Crystals that contain antimony compared by mean nearest-neighbour distance and effective electron mass

Take 11 crystals that contain antimony. Their mean nearest-neighbour distance and effective electron mass, as listed below, were obtained from PBE+D3(BJ) calculations in CP2K 2026.2. The mean atomic mass is not a calculated result. It follows directly from the formula.

| crystal | structure | mean nearest-neighbour distance (Å) | electron mass (mₑ) | mean atomic mass (u) |
|---|---|---|---|---|
| Na3Sb | P6_3/mmc | 3.085 | 0.06 | 47.7 |
| Al5SbAs2P2 | R3m | 2.424 | 0.33 | 46.8 |
| Al4Sb2AsP | Cm | 2.470 | 0.14 | 57.2 |
| Bi4Sb4Te5SeS6 | Pm | 2.845 | 0.19 | 111.6 |
| Al3Ga3SbAs5 | Cm | 2.476 | 0.07 | 65.5 |
| K3Sb | P6_3/mmc | 3.511 | 0.12 | 59.8 |
| Sb2O3 | P-3m1 | 2.313 | 0.22 | 58.3 |
| Al2In2SbAs2P | Pmm2 | 2.509 | 0.07 | 73.3 |
| GaB5Sb3N3 | C2 | 1.704 | 0.51 | 44.3 |
| AlGaSbAs | R3m | 2.522 | 0.08 | 73.3 |
| AlSbO4 | P3_221 | 1.791 | 0.48 | 35.5 |

In the table, GaB5Sb3N3 has the largest effective electron mass. That value is 0.51 mₑ. At the other end sits Na3Sb, with 0.06 mₑ. The mean nearest-neighbour distance and the effective electron mass tend to go opposite ways. A larger mean nearest-neighbour distance usually comes with a smaller effective electron mass. There can be exceptions. Compare Bi4Sb4Te5SeS6 with Al3Ga3SbAs5. The mean nearest-neighbour distance is 2.845 Å for Bi4Sb4Te5SeS6 and 2.476 Å for Al3Ga3SbAs5. The effective electron mass is 0.19 mₑ for Bi4Sb4Te5SeS6 and 0.07 mₑ for Al3Ga3SbAs5. So here the trend breaks, since the effective electron mass of Bi4Sb4Te5SeS6 is larger.